### Table of distance to the site's neighbours and density of states near the Fermi level, point defects in crystals that contain silicon

The table lists the distance to the site's neighbours and density of states near the Fermi level of 12 point defects in crystals that contain silicon, calculated with PBEsol in Quantum ESPRESSO.

```json
[
  {"crystal": "Si6Ge5C", "crystal structure": "P3m1", "defect": "Al-doped, cell of 36 atoms", "mean distance to neighbours (Å)": 2.4137, "DOS within 0.4 eV of the Fermi level (states/eV per atom)": 0.1},
  {"crystal": "CoNi3Si4", "crystal structure": "Pmn2_1", "defect": "16.7% Ag", "mean distance to neighbours (Å)": 2.6058, "DOS within 0.4 eV of the Fermi level (states/eV per atom)": 0.3},
  {"crystal": "ZrCo2Si2", "crystal structure": "I4/mmm", "defect": "25% Fe", "mean distance to neighbours (Å)": 2.2101, "DOS within 0.4 eV of the Fermi level (states/eV per atom)": 0.6},
  {"crystal": "AlIr2Si2", "crystal structure": "P-3m1", "defect": "8.33% Cu", "mean distance to neighbours (Å)": 2.5947, "DOS within 0.4 eV of the Fermi level (states/eV per atom)": 0.2},
  {"crystal": "MoSiC2", "crystal structure": "R3m", "defect": "In-doped, cell of 28 atoms", "mean distance to neighbours (Å)": 2.1961, "DOS within 0.4 eV of the Fermi level (states/eV per atom)": 0.4},
  {"crystal": "Ga4SiPb", "crystal structure": "R3m", "defect": "25% Sn", "mean distance to neighbours (Å)": 3.1366, "DOS within 0.4 eV of the Fermi level (states/eV per atom)": 0.5},
  {"crystal": "ZrTi2NbSi4", "crystal structure": "Pm", "defect": "6.25% Ge", "mean distance to neighbours (Å)": 2.6325, "DOS within 0.4 eV of the Fermi level (states/eV per atom)": 0.4},
  {"crystal": "Pt8Si7Ge", "crystal structure": "Pm", "defect": "14.3% As", "mean distance to neighbours (Å)": 2.7263, "DOS within 0.4 eV of the Fermi level (states/eV per atom)": 0.3},
  {"crystal": "Si7C", "crystal structure": "P-4m2", "defect": "O-doped, cell of 32 atoms", "mean distance to neighbours (Å)": 2.3255, "DOS within 0.4 eV of the Fermi level (states/eV per atom)": 0.1},
  {"crystal": "WMoSi3Ge", "crystal structure": "Cm", "defect": "25% Ga", "mean distance to neighbours (Å)": 2.6473, "DOS within 0.4 eV of the Fermi level (states/eV per atom)": 0.2},
  {"crystal": "Pt2SiGe", "crystal structure": "Pm", "defect": "25% Al", "mean distance to neighbours (Å)": 2.6658, "DOS within 0.4 eV of the Fermi level (states/eV per atom)": 0.2},
  {"crystal": "RuSi", "crystal structure": "CsCl type", "defect": "12.5% Pd", "mean distance to neighbours (Å)": 2.5577, "DOS within 0.4 eV of the Fermi level (states/eV per atom)": 0.4}
]
```

No trend links the distance to the site's neighbours to the density of states near the Fermi level among the listed crystals.